For 13 crystals of three elements, the formation energy, volume per atom and density were computed at the SevenNet-l3i5 level with SevenNet. The table gives the results. The mean atomic mass column is computed from the chemical formula alone.

| crystal | structure | formation energy (eV/atom) | mean atomic mass (u) | volume per atom (Å³) | density (g/cm³) |
|---|---|---|---|---|---|
| YScO3 | P3m1 | -3.4371 | 36.37 | 12.68 | 4.76 |
| PdTeSe | C2/m | -0.3179 | 104.33 | 22.89 | 7.57 |
| HfTi3S8 | Cmmm | -1.2368 | 48.21 | 20.68 | 3.87 |
| CrSiPb | C2 | 0.2663 | 95.76 | 18.80 | 8.46 |
| TiMoN | C2 | -0.8881 | 52.61 | 12.15 | 7.19 |
| Nb2CN | P-3m1 | -0.7880 | 52.96 | 11.21 | 7.84 |
| Pb2TeSe | P4/nmm | -0.4812 | 155.24 | 32.81 | 7.86 |
| NiPdGe | P-62m | -0.4284 | 79.25 | 13.86 | 9.50 |
| Pb5TeS4 | I4/m | -0.4924 | 129.18 | 28.75 | 7.46 |
| Mn3GaC | Pm-3m | -0.1731 | 49.31 | 11.20 | 7.31 |
| Ga3In5P8 | C2 | -0.0692 | 64.44 | 23.28 | 4.60 |
| Hf3SiO8 | P2/m | -3.2084 | 57.63 | 11.52 | 8.31 |
| CuSnO3 | R32 | -1.0679 | 46.05 | 11.73 | 6.52 |

In most pairs of crystals, the one with the larger volume per atom also has the higher mean atomic mass. Compare YScO3 and Nb2CN: the volume per atom is 12.68 Å³ for YScO3 and 11.21 Å³ for Nb2CN, while the mean atomic mass is 36.37 u and 52.96 u. Against the tendency, the mean atomic mass of YScO3 is lower. The 3 crystals that contain tellurium have a mean volume per atom of 28.15 Å³, the others one of 14.71 Å³.